Fermi velocity, formation energy and mean nearest-neighbour distance across crystals of space group P-6m2

We ran LDA in SIESTA on 20 crystals of space group P-6m2. What came out is the Fermi velocity, formation energy and mean nearest-neighbour distance you see in the table. One column doesn't come from the calculations: the mean atomic mass. You get that from the formula.

\begin{tabular}{lrrrr}
\hline
crystal & mean Fermi velocity (×10⁵ m/s) & formation energy (eV/atom) & mean nearest-neighbour distance (Å) & mean atomic mass (u) \\
\hline
HfTi3 & 2.5 & 0.037 & 2.83 & 81 \\
PtRu3 & 5.1 & 0.001 & 2.61 & 125 \\
TaNbC2 & 6.2 & -0.463 & 2.12 & 74 \\
HfNb3 & 3.9 & 0.296 & 2.87 & 114 \\
Zr3Hf & 3.1 & 0.004 & 3.10 & 113 \\
Mo2AlC & 3.6 & -0.129 & 2.30 & 58 \\
Al2SbP & 5.7 & 0.315 & 2.46 & 52 \\
SiSnN2 & 4.3 & 0.229 & 1.96 & 44 \\
TiTaSi2 & 6.6 & -0.455 & 2.63 & 71 \\
Mn2TeSe & 2.8 & -0.020 & 2.62 & 79 \\
ZrMoN2 & 2.7 & -1.494 & 2.17 & 54 \\
ZrTiN2 & 5.1 & -2.275 & 2.17 & 42 \\
CuAgN & 5.4 & 0.394 & 1.96 & 62 \\
TiWSi2 & 4.7 & -0.349 & 2.56 & 72 \\
ZnGeN2 & 3.6 & 0.285 & 1.86 & 42 \\
MnNi3 & 2.2 & 0.019 & 2.39 & 58 \\
Ru3Mo & 4.9 & 0.042 & 2.64 & 100 \\
TiBPN & 5.8 & -0.839 & 1.89 & 26 \\
Sc3Hf & 2.2 & 0.012 & 3.07 & 78 \\
Au3Sn & 12.0 & 0.107 & 2.88 & 177 \\
\hline
\end{tabular}

What about the mean nearest-neighbour distance and the Fermi velocity? In this table I don't see a clear link between them.